Calculated maximum atomic spin moment and gap between filled and empty levels for point defects in crystals that contain sulfur

The table below lists maximum atomic spin moment and gap between filled and empty levels for 6 point defects in crystals that contain sulfur, calculated with PBE+D3 in SIESTA 5.4.2. Before the calculations, each structure was relaxed with PBEsol.

| crystal | crystal structure | defect | max. spin moment of an atom (μB) | gap between filled and empty levels (eV) |
|---|---|---|---|---|
| Na6S2ClO8F | Fm-3m | S vacancy, cell of 35 atoms | 1.43 | 2.2 |
| Na2PS3 | C2/m | P interstitial, cell of 37 atoms | 0.60 | 0.5 |
| MgS | P6_3mc | Mg vacancy (site 1 of 2), cell of 31 atoms | 0.59 | 0.3 |
| AlAgS2 | I-42d | As-doped, cell of 32 atoms | 0.44 | 0.2 |
| Zn2SeS | R3m | Zn vacancy (next to 3 S and 1 Se), cell of 27 atoms | 0.01 | 0.0 |
| Na2S | Pnma | Na vacancy (3-fold site), cell of 23 atoms | 0.15 | 0.0 |

Gap between filled and empty levels generally follows maximum atomic spin moment: crystals whose maximum atomic spin moment is larger mostly have a larger gap between filled and empty levels. Maximum atomic spin moment is largest for the S vacancy in Na6S2ClO8F (1.43 μB) and smallest for the Zn vacancy in Zn2SeS (0.01 μB).